**Calculated distance to the site's neighbours and change in volume per atom of point defects in crystals that contain cadmium**

Here we look at 12 point defects in crystals that contain cadmium. Their distance to the site's neighbours and change in volume per atom were calculated in the unnamed plane-wave code with r2SCAN, and the table below shows the results.

```
crystal       crystal structure                      defect  mean distance to neighbours (Å)  change in volume (%)
Cd3Hg3Te4Se2                 Cm  Ag-doped, cell of 24 atoms                            2.741                  -1.2
Cd4SeS3                    P3m1                       25% P                            2.519                  -0.8
MgCdHg3S5                  Imm2                    6.67% Ag                            2.528                  -0.5
CdHgTeS                   P-4m2                    12.5% Ga                            2.501                  -0.3
MgCdHgTe3                  P3m1  Sb-doped, cell of 48 atoms                            2.781                   0.0
Zn7CdS8                    P3m1                     12.5% P                            2.380                   0.1
CdTe                zinc blende  Zr-doped, cell of 32 atoms                            2.867                   0.9
CdSnO3                      R32  Nb-doped, cell of 40 atoms                            2.017                   0.9
Mg2CdHgTe4                 P3m1  In-doped, cell of 32 atoms                            2.915                   1.1
Zn3Cd2SeS4                  R3m                      25% As                            2.588                   1.6
Zn2CdS3                   I-4m2  Cl-doped, cell of 30 atoms                            2.642                   2.2
Zn5CdO6                    P3m1                     4.17% P                            2.230                   2.4
```

The change in volume per atom is largest for Zn5CdO6 with 4.17% P, at 2.4 %, and smallest for Ag-doped Cd3Hg3Te4Se2, at -1.2 %. A plot of the distance to the site's neighbours against the change in volume per atom would show the points scattered without a clear trend.